Results for crystals that contain chromium: net spin moments per atom

The values of net spin moments per atom shown here for 7 crystals that contain chromium were obtained from calculations with PBE, run in GPAW. The geometries of the crystals come from an earlier relaxation with rev-vdW-DF2. The mean atomic mass in the table comes from the formula of each crystal rather than from the calculations.

```
crystal	mean atomic mass (u)	net moment per atom (μB)
Cr2TeSe (P4mm)	77.6	0.14
VCrCl6 (R3)	39.5	0.62
CrPI (R3m)	70.0	0.67
CrBr3 (R-3)	72.9	0.75
CrPI (P-6m2)	70.0	0.84
Cr2TeI2O (Pmm2)	83.6	1.02
Cr2TeBr2O (Pmm2)	67.9	1.08
```

In net spin moment per atom, the table spans from Cr2TeSe, at 0.14 μB, up to Cr2TeBr2O, at 1.08 μB. In this table, mean atomic mass and net spin moment per atom show no clear relation to each other.